We look at 7 crystals of three elements. The table gives their band gaps. The values were calculated in the unnamed plane-wave code with DSH. All structures were first relaxed. This was done with HSE06. The mean atomic mass was worked out from the formula. It is not a result of the calculations.

```
crystal,band gap (eV),mean atomic mass (u)
InAgO2 (R-3m),2.32,63.67
MgCN2 (R-3m),6.75,16.08
ZrGeO4 (I4_1/a),7.04,37.98
AlAgS2 (P3m1),3.09,49.74
KNbO3 (R3m),4.94,36.00
ZnCN2 (R-3m),4.53,26.35
AlAuS2 (P3m1),2.36,72.02
```

Of all the crystals, ZrGeO4 has the largest band gap. It is 7.04 eV. At the other end stands InAgO2, with 2.32 eV. The mean atomic mass and the band gap mostly move in opposite ways. A crystal with a higher mean atomic mass usually has a smaller band gap. The trend has exceptions. One is ZrGeO4. Its mean atomic mass is 37.98 u, above the 26.35 u of ZnCN2. But its band gap, 7.04 eV, is larger than the 4.53 eV of ZnCN2.